Computed band gaps of selected crystals that contain selenium

I calculated the band gaps for 12 crystals that contain selenium with HSEsol, using the unnamed plane-wave code, and list the results below. Structural relaxation was done separately, with PBEsol, before these runs. The mean atomic mass is not a calculated result but follows directly from the formula.

| crystal | structure | mean atomic mass (u) | band gap (eV) |
|---|---|---|---|
| CaPb3Se2S2 | P4/mmm | 110.47 | 0.441 |
| Cd2TeSe | P3m1 | 107.85 | 0.991 |
| LiCuAu2Se2 | P-6m2 | 103.73 | 0.000 |
| Zn2TeSe | P2 | 84.33 | 1.340 |
| Cd2SeS | Cm | 83.96 | 1.770 |
| Zn4TeSe3 | R3m | 78.25 | 1.431 |
| Zn5TeSe4 | I-4m2 | 77.04 | 2.023 |
| LiCuAg2Se2 | P-6m2 | 74.03 | 0.000 |
| GaCuSe2 | I-42d | 72.80 | 1.263 |
| Zn3Cd2SeS4 | R3m | 62.82 | 2.205 |
| Zn3SeS2 | Imm2 | 56.54 | 2.864 |
| Zn3Be2SeS4 | R3m | 42.14 | 3.187 |

I see a general tendency for the mean atomic mass to decrease as the band gap increases. Zn2TeSe and LiCuAg2Se2 go against this: Zn2TeSe has the larger band gap of the two (1.340 eV against 0.000 eV), yet its mean atomic mass is higher (84.33 u against 74.03 u). I see the same kind of exception when comparing Cd2SeS with GaCuSe2. The band gap of Cd2SeS is larger, 1.770 eV against 1.263 eV, yet the mean atomic mass of Cd2SeS is higher, 83.96 u against 72.80 u for GaCuSe2. I find a mean band gap of 2.175 eV for the 6 crystals that contain zinc and of 0.744 eV for the remainder.